The table below lists the distance to the site's neighbours, change in volume per atom and maximum gap near the Fermi level of 17 point defects in crystals that contain silicon, and every value in it was calculated with PBEsol in GPAW.

\begin{tabular}{lrrrrr}
\hline
crystal & crystal structure & defect & mean distance to neighbours (Å) & change in volume (\%) & max. gap near the Fermi level (eV) \\
\hline
Si5Ge6Sn & Pmm2 & Al-doped, cell of 24 atoms & 2.46 & 0.898 & 0.214 \\
Si3Ge5 & P3m1 & Sb-doped, cell of 32 atoms & 2.62 & 1.797 & 0.225 \\
SiGe & Cm & 10\% Bi & 2.70 & 3.322 & 0.238 \\
Si7Ge & Cm & 3.57\% Mg & 2.56 & 1.721 & 0.280 \\
SiGe2 & C2/m & Sb-doped, +0.5\% biaxial strain in the (001) plane, cell of 36 atoms & 2.62 & 1.214 & 0.400 \\
TiSiC2 & P3m1 & P-doped, cell of 36 atoms & 2.27 & 3.264 & 0.611 \\
Cd4SiGeO8 & P3m1 & 6.25\% F & 1.67 & 2.483 & 0.799 \\
Os2Si3 & Pbcn & Ge-doped, cell of 40 atoms & 2.66 & 0.364 & 0.844 \\
SiC & P6\_3mc & P-doped, cell of 32 atoms & 2.17 & 3.744 & 0.955 \\
ZrSiC2 & R3m & Nb-doped, cell of 28 atoms & 2.04 & -1.174 & 1.068 \\
Si2GeN4 & Imma & C-doped, cell of 28 atoms & 1.94 & 1.090 & 1.245 \\
SnSiO4 & P-42\_1m & 12.5\% N & 2.07 & 1.708 & 1.722 \\
Si3N4 & I-43d & S-doped, cell of 28 atoms & 2.13 & 4.478 & 2.855 \\
Ge2SiN4 & Pm & Al-doped, cell of 28 atoms & 1.83 & 0.209 & 2.860 \\
SiGeN2O & Cm & 25\% Al & 1.83 & 3.761 & 3.066 \\
SiGeO4 & Pmmm & Al-doped, cell of 36 atoms & 1.87 & -0.410 & 3.117 \\
TiSi2O6 & C222 & Ta-doped, cell of 36 atoms & 1.90 & 0.718 & 3.331 \\
\hline
\end{tabular}

In most cases, the crystal with the larger distance to the site's neighbours of a pair is also the one whose maximum gap near the Fermi level is smaller, so one property tends to fall as the other rises. Not every pair follows the trend, however. S-doped Si3N4 has a larger distance to the site's neighbours than Cd4SiGeO8 with 6.25% F, with 2.13 Å compared with 1.67 Å, but its maximum gap near the Fermi level of 2.855 eV is larger than the 0.799 eV of Cd4SiGeO8 with 6.25% F. We see the same kind of exception when we compare Ge-doped Os2Si3 with Al-doped Si5Ge6Sn. The distance to the site's neighbours of Ge-doped Os2Si3 is larger, 2.66 Å rather than 2.46 Å, but its maximum gap near the Fermi level is larger, with 0.844 eV for Ge-doped Os2Si3 and 0.214 eV for Al-doped Si5Ge6Sn. The mean maximum gap near the Fermi level is 2.506 eV for the 4 crystals that contain nitrogen and 1.062 eV for the crystals that remain. Two crystals can be alike in one property and quite different in another. P-doped SiC and S-doped Si3N4 have nearly the same distance to the site's neighbours, 2.17 Å and 2.13 Å, but their maximum gap near the Fermi level differs clearly, at 0.955 eV and 2.855 eV.